This table contains calculated formation energy, density and volume per atom for 12 crystals that contain bismuth. Method: PBE. Code: CP2K.

\begin{tabular}{lrrr}
\hline
crystal & formation energy (eV/atom) & density (g/cm³) & volume per atom (Å³) \\
\hline
NaZr2BiO6 (P4mm) & -2.5302 & 5.715 & 14.832 \\
AlNiPdBi (Pmn2\_1) & -0.2828 & 9.342 & 17.823 \\
Y4InPd4Bi (P4/m) & -0.8779 & 8.005 & 22.925 \\
CuAgBi2 (Immm) & 0.1704 & 9.758 & 25.075 \\
SnBi2S3 (Immm) & -0.2037 & 6.775 & 25.852 \\
AlBiO4 (P6\_3mc) & -1.2655 & 3.126 & 26.558 \\
GaInBi2Se6 (P-6m2) & -0.3105 & 6.013 & 29.723 \\
SnBi (Cmce) & 0.0817 & 8.811 & 30.877 \\
CaMg2Bi2 (P-3m1) & -0.5508 & 5.392 & 31.205 \\
Pb2Bi (P6/mmm) & 0.1037 & 10.701 & 32.245 \\
ZnSnBi2 (R3m) & 0.0732 & 6.889 & 36.280 \\
Sr4Bi3 (I-43d) & -0.8872 & 5.941 & 39.027 \\
\hline
\end{tabular}

Extremes of density: maximum 10.701 g/cm³ (Pb2Bi), minimum 3.126 g/cm³ (AlBiO4). A higher density mostly goes with a higher formation energy in these crystals. An exception is AlNiPdBi: its density is higher than that of ZnSnBi2 (9.342 g/cm³ against 6.889 g/cm³), yet its formation energy is lower (-0.2828 eV/atom against 0.0732 eV/atom).